Table of formation energy and volume per atom for crystals that contain silicon

For 9 crystals that contain silicon, the formation energy and volume per atom listed here were obtained from calculations with PBE, carried out in VASP. It should be understood that the mean atomic mass follows from the formula and is not a calculated result.

| crystal | structure | formation energy (eV/atom) | mean atomic mass (u) | volume per atom (Å³) |
|---|---|---|---|---|
| Cu4SiSnO8 | P2/m | -1.068 | 37.78 | 10.69 |
| HoV4Si8 | I4/mmm | -0.340 | 45.64 | 14.27 |
| Ni3PdSi4 | Pm | -0.492 | 49.35 | 12.96 |
| Hf4TiSiGeSnO16 | Pmmm | -2.804 | 51.55 | 11.48 |
| Y2CoSi2 | C2/m | -0.782 | 58.58 | 18.85 |
| TmV4SiGe | Pnnm | -0.276 | 67.63 | 16.32 |
| Ho4Co7Si2 | Pbam | -0.333 | 86.80 | 15.77 |
| NiPtSi | I-4m2 | -0.603 | 93.95 | 14.21 |
| HfSi | zinc blende | 0.512 | 103.29 | 27.74 |

As a rule, the formation energy and the volume per atom rise together in this table, although individual crystals may depart from this. The tendency does not hold for HoV4Si8 and Y2CoSi2. With a formation energy of -0.340 eV/atom, HoV4Si8 lies above Y2CoSi2 at -0.782 eV/atom, yet the volume per atom of HoV4Si8 is smaller, with 14.27 Å³ against 18.85 Å³. The highest formation energy in the table belongs to HfSi (0.512 eV/atom). The lowest is that of Hf4TiSiGeSnO16 (-2.804 eV/atom).